For 12 crystals that contain indium we list here the density of states near the Fermi level, density and mean nearest-neighbour distance, which were obtained from calculations with PBEsol+D3(BJ), carried out in GPAW 26.7.0. The mean atomic mass is listed alongside the calculated values, although it follows simply from the composition given by the formula.

| crystal | structure | DOS within 0.2 eV of the Fermi level (states/eV per atom) | density (g/cm³) | mean atomic mass (u) | mean nearest-neighbour distance (Å) |
|---|---|---|---|---|---|
| InSb | rock salt | 0.582 | 7.5 | 118 | 2.9688 |
| GaInTe2 | P4/mmm | 0.409 | 7.1 | 110 | 2.9442 |
| InAg2Au | P-6m2 | 0.234 | 12.6 | 132 | 2.8547 |
| InAg2Au | P-3m1 | 0.290 | 12.6 | 132 | 2.8420 |
| In2Au | antifluorite | 0.324 | 10.6 | 142 | 2.7870 |
| AlInSi | half-Heusler | 0.251 | 4.5 | 57 | 2.7227 |
| InCu2Au | F-43m | 0.257 | 12.3 | 110 | 2.6770 |
| InAuSb2 | P-4m2 | 0.469 | 7.6 | 139 | 2.6633 |
| In2BAsP2 | P3m1 | 0.100 | 5.0 | 63 | 2.2663 |
| AlIn2AsN2 | P3m1 | 0.201 | 6.1 | 60 | 2.1096 |
| InBP2 | R3m | 0.147 | 4.5 | 47 | 2.1031 |
| NaInH4 | R-3m | 0.111 | 3.7 | 24 | 2.0196 |

Comparing the density of states near the Fermi level with the mean nearest-neighbour distance, one finds that the two mostly rise together, a higher density of states near the Fermi level going with a larger mean nearest-neighbour distance in most of the table. The tendency does not hold everywhere. Compared with InAg2Au (P-6m2), InAuSb2 has the higher density of states near the Fermi level (0.469 states/eV per atom against 0.234 states/eV per atom) but a mean nearest-neighbour distance that is smaller, 2.6633 Å against 2.8547 Å.